Listed here are 16 crystals that contain gallium together with their band gap and density. The values were computed with PBE+D3 in GPAW. Band gaps calculated with PBE+D3 are usually smaller than measured ones.

| crystal | structure | band gap (eV) | density (g/cm³) |
|---|---|---|---|
| Ga2AsN | P-4m2 | 0.000 | 5.560 |
| Ga3InSb4 | P-43m | 0.000 | 5.467 |
| Ga3Sb2As | Imm2 | 0.000 | 5.351 |
| GaInAs2 | P-4m2 | 0.000 | 5.333 |
| Ga4PN3 | P3m1 | 0.000 | 5.256 |
| Ga3AlN4 | P-43m | 2.163 | 5.223 |
| GaAlSb2 | P-4m2 | 0.450 | 4.795 |
| Ga2PN | P-4m2 | 0.000 | 4.771 |
| GaInSeS | P-6m2 | 0.535 | 4.753 |
| GaAlAs2 | P-4m2 | 0.975 | 4.386 |
| GaCuS2 | P3m1 | 0.000 | 4.292 |
| Ga3InP4 | P-43m | 1.130 | 4.210 |
| GaP | wurtzite | 1.327 | 3.995 |
| GaP | zinc blende | 1.613 | 3.994 |
| Al2GaAsP2 | Imm2 | 1.466 | 3.352 |
| GaAlP2 | P-4m2 | 1.627 | 3.172 |

The data indicate that a lower density is usually found alongside a larger band gap. Ga3AlN4 and GaCuS2 do not follow the tendency. The band gap is 2.163 eV for Ga3AlN4 and 0.000 eV for GaCuS2, so larger for Ga3AlN4, while the density of Ga3AlN4 (5.223 g/cm³) is higher than that of GaCuS2 (4.292 g/cm³).